Net spin moments per atom of crystals of space group P2/m: calculated values

For 9 crystals of space group P2/m, the net spin moments per atom were computed with HSE06 in the unnamed plane-wave code, and the results appear in the table. The calculations started from structures that had already been relaxed with PBE. Unlike the other columns, the mean atomic mass required no calculation beyond the formula.

```
crystal     net moment per atom (μB)  mean atomic mass (u)
NaCr2S4                         0.74                    36
NaFe2S4                         0.43                    38
Mg3CuO4                         0.12                    25
Li4MnCo3O8                      0.38                    24
Ti3TaO8                         0.08                    38
AlCuSb4O12                      0.00                    43
SrEuO2                          1.75                    68
ZrHfMo2O8                       0.33                    49
Ti3VO8                          0.08                    27
```

There was no obvious pattern connecting the net spin moment per atom to the mean atomic mass in this set. Among these crystals, SrEuO2 had the largest net spin moment per atom, at 1.75 μB, and AlCuSb4O12 the smallest, at 0.00 μB.

Whether every one of these crystals could be made was not something the calculations could answer. Some were known only on paper.